### Table of volume per atom, effective electron mass and band gap for crystals that contain hafnium

This table gives volume per atom, effective electron mass and band gap for 11 crystals that contain hafnium. The values are not measured. They were calculated with r2SCAN, using the unnamed plane-wave code. The mean atomic mass in the table is not a result of the calculations. It follows directly from the chemical formula.

| crystal | structure | volume per atom (Å³) | electron mass (mₑ) | mean atomic mass (u) | band gap (eV) |
|---|---|---|---|---|---|
| SrCaHf2O6 | I-42m | 13.3 | 0.824 | 58.07 | 4.78 |
| HfCd2SnO6 | R3 | 12.6 | 0.288 | 61.80 | 2.60 |
| MgHfO3 | P4mm | 13.7 | 0.426 | 50.16 | 2.68 |
| HfPbO3 | P4/mbm | 13.9 | 0.303 | 86.74 | 2.63 |
| Hf2SiGeO8 | Cmmm | 10.5 | 0.438 | 48.81 | 2.24 |
| ZrHfSiGeO8 | Pmmm | 10.8 | 0.368 | 41.54 | 2.21 |
| BaHf2PbO6 | Imm2 | 14.5 | 0.427 | 79.75 | 4.17 |
| HfSi2GeO8 | P2_1 | 17.7 | 0.617 | 36.27 | 5.41 |
| BaHfAl2O6 | R32 | 10.8 | 0.604 | 46.58 | 3.79 |
| Sr4Zr2HfTiO12 | P4/m | 13.4 | 0.808 | 47.56 | 3.19 |
| BaSrZrHfO6 | F-43m | 14.4 | 0.507 | 59.07 | 4.02 |

Of all crystals in the table, SrCaHf2O6 has the largest effective electron mass and HfCd2SnO6 the smallest. Crystals with a larger effective electron mass mostly have a larger band gap as well. This is a tendency, not a strict rule.

Compare Sr4Zr2HfTiO12 and BaHf2PbO6. Sr4Zr2HfTiO12 has the larger effective electron mass, 0.808 mₑ against 0.427 mₑ. Its band gap, however, is smaller: 3.19 eV against 4.17 eV. Although MgHfO3 and BaHf2PbO6 are almost equal in effective electron mass (0.426 mₑ, 0.427 mₑ), they differ clearly in band gap (2.68 eV, 4.17 eV). If we take the 3 crystals that contain strontium, their average effective electron mass is 0.713 mₑ. The remaining crystals average 0.434 mₑ.

Some of these crystals exist only on paper. Calculations like these do not show which of them can be made.